Calculated longitudinal speed of sound, formation energy and shear modulus for crystals that contain niobium

The rows hold 11 crystals that contain niobium. Their longitudinal speed of sound, formation energy and shear modulus are calculated values, obtained with MACE-MPA-0 in MACE 0.3.16. The mean atomic mass was not computed. It is read off the chemical formula.

| crystal | structure | mean atomic mass (u) | longitudinal speed of sound (km/s) | formation energy (eV/atom) | shear modulus (GPa) |
|---|---|---|---|---|---|
| Ta2Nb3C5 | C2/m | 70 | 7.74 | -0.587 | 195 |
| Ta3Nb5N8 | P3m1 | 70 | 7.73 | -1.092 | 173 |
| Nb3WC2N2 | Pm | 64 | 7.16 | -0.496 | 122 |
| Nb3Pt | Pm-3n | 118 | 5.36 | -0.431 | 91 |
| Nb3CN2 | Amm2 | 53 | 7.19 | -0.656 | 85 |
| Nb2Co7 | C2/m | 66 | 6.21 | -0.120 | 83 |
| NbCoRuMo | Pmmm | 87 | 5.57 | -0.010 | 63 |
| Nb6ZnSn | Pm-3 | 93 | 4.71 | -0.070 | 56 |
| HfNbPb2O6 | Fm-3m | 78 | 5.05 | -2.380 | 54 |
| Ta2NbP3 | Pmc2_1 | 91 | 4.73 | -0.547 | 50 |
| LaNbSiGeO8 | I-4m2 | 38 | 6.26 | -2.637 | 37 |

Where the longitudinal speed of sound is higher, the shear modulus is mostly higher too. Exceptions exist. Take LaNbSiGeO8: its longitudinal speed of sound, 6.26 km/s, is higher than that of Nb3Pt, 5.36 km/s. Yet its shear modulus, 37 GPa, is lower than that of Nb3Pt, 91 GPa. The mean longitudinal speed of sound is 7.36 km/s for the 3 crystals that contain carbon, and 5.70 km/s for the rest. The longitudinal speed of sound ranges from 4.71 km/s for Nb6ZnSn to 7.74 km/s for Ta2Nb3C5. These calculations do not show whether all of these crystals can be made. Some exist only on paper.